### The density of states near the Fermi level, density and volume per atom of crystals of space group Pmmm

Below are calculated density of states near the Fermi level, density and volume per atom for 14 crystals of space group Pmmm. The calculations used PBEsol and ran in VASP.

| crystal | DOS within 0.2 eV of the Fermi level (states/eV per atom) | density (g/cm³) | volume per atom (Å³) |
|---|---|---|---|
| Y2PCl2F | 0.2 | 3.391 | 24.38 |
| LiLaGeP2 | 0.3 | 4.953 | 18.80 |
| HfPtSi2 | 0.5 | 11.752 | 15.18 |
| Ti2SiGe | 0.6 | 5.491 | 14.85 |
| Ti2TaPdSi4 | 0.7 | 7.130 | 14.42 |
| ZrVPd2Si4 | 0.5 | 6.822 | 14.22 |
| MnAlNiAu | 0.8 | 10.501 | 13.35 |
| Al4NiCu2Ru | 0.3 | 6.466 | 12.67 |
| AlFeNiRh | 1.0 | 8.250 | 12.30 |
| MnFeNiPt | 1.2 | 12.348 | 12.26 |
| Fe2CoPd | 1.0 | 9.528 | 12.07 |
| Ni3Pt | 1.6 | 13.187 | 11.68 |
| Fe3NiO4 | 0.8 | 6.369 | 9.46 |
| TaMoB4 | 0.4 | 10.003 | 8.86 |

Ni3Pt has the highest density in the table, at 13.187 g/cm³. Y2PCl2F has the lowest, at 3.391 g/cm³. Crystals with a higher density of states near the Fermi level mostly have a higher density as well. The rule is not strict, though. Not every crystal fits. Fe3NiO4 has a higher density of states near the Fermi level than TaMoB4, 0.8 states/eV per atom against 0.4 states/eV per atom. Yet its density is lower, 6.369 g/cm³ against 10.003 g/cm³.